For 7 crystals that contain tantalum I calculated the density, volume per atom and maximum zone-centre phonon frequency without LO shift with RPBE, using VASP, and collected the results below.

```
crystal    structure  density (g/cm³)  volume per atom (Å³)  max. phonon at Γ, no LO shift (cm⁻¹)
TaSi       rock salt             10.0                17.351                                348.52
TaP        rock salt             10.7                16.468                                250.48
TaGaC2        P6_3mc              8.2                13.860                                774.91
Ba2TaAlO6      Fm-3m              7.2                13.390                                723.83
TaB        rock salt             12.9                12.340                                573.05
HfTa3C4        Pm-3m             13.7                11.659                                637.67
TaC        rock salt             14.1                11.368                                527.24
```

Density and volume per atom tend to move in opposite directions here. The crystals with a higher density mostly show a smaller volume per atom. Compare TaSi and Ba2TaAlO6: TaSi has a density of 10.0 g/cm³ and Ba2TaAlO6 one of 7.2 g/cm³, so TaSi has the higher density. Its volume per atom is larger, though: 17.351 Å³ for TaSi, 13.390 Å³ for Ba2TaAlO6. The atoms of TaSi are heavier on average than those of Ba2TaAlO6 (105 u against 58 u). That alone makes TaSi the denser crystal, even though its volume per atom is larger, because density is mean atomic mass over volume per atom. The highest density belongs to TaC (14.1 g/cm³), the lowest to Ba2TaAlO6 (7.2 g/cm³).